Basal-plane thermal expansion coefficient at 300 K, maximum zone-centre phonon frequency without LO shift and elastic constant C12 of crystals of space group R3m: calculated values

This table gives calculated values of the basal-plane thermal expansion coefficient at 300 K, maximum zone-centre phonon frequency without LO shift and elastic constant C12 for 16 crystals of space group R3m. The calculations used PET-OMAD-S and were carried out in UPET 0.3.1.

| crystal | basal-plane thermal expansion coefficient at 300 K (×10⁻⁶/K) | max. phonon at Γ, no LO shift (cm⁻¹) | C12 (GPa) |
|---|---|---|---|
| InBAsN | 5 | 950 | 67 |
| In2SbAs | 4 | 202 | 29 |
| Al2SbAs | 4 | 350 | 34 |
| ZnGeN2 | 3 | 762 | 112 |
| ZnBeS2 | 7 | 578 | 53 |
| K4ZnAsP | 41 | 397 | 10 |
| InBSbN | 8 | 897 | 62 |
| InBPN | 6 | 923 | 72 |
| AlGa3P4 | 4 | 439 | 50 |
| Ga2PN | 9 | 561 | 64 |
| GaInAsP | 6 | 336 | 42 |
| Ga3AlAs4 | 6 | 359 | 40 |
| BeHgS2 | 16 | 592 | 43 |
| Ga4SbAs2P | 7 | 348 | 37 |
| CdGeN2 | 10 | 833 | 80 |
| AlBSbN | 2 | 838 | 77 |

The largest basal-plane thermal expansion coefficient at 300 K in the table belongs to K4ZnAsP, with 41 ×10⁻⁶/K. The smallest basal-plane thermal expansion coefficient at 300 K is that of AlBSbN, with 2 ×10⁻⁶/K. The elastic constant C12 does not follow the basal-plane thermal expansion coefficient at 300 K in any recognizable way across the crystals listed. In the series InBPN 6 ×10⁻⁶/K, InBAsN 5 ×10⁻⁶/K, InBSbN 8 ×10⁻⁶/K, a single element is replaced by the next one down its group of the periodic table, but the basal-plane thermal expansion coefficient at 300 K neither rises nor falls consistently. The 3 crystals that contain zinc have a mean basal-plane thermal expansion coefficient at 300 K of 17 ×10⁻⁶/K, while the remaining crystals have a mean of 7 ×10⁻⁶/K. Computations of this nature leave open whether every one of these crystals can be produced, and a number of them remain theoretical.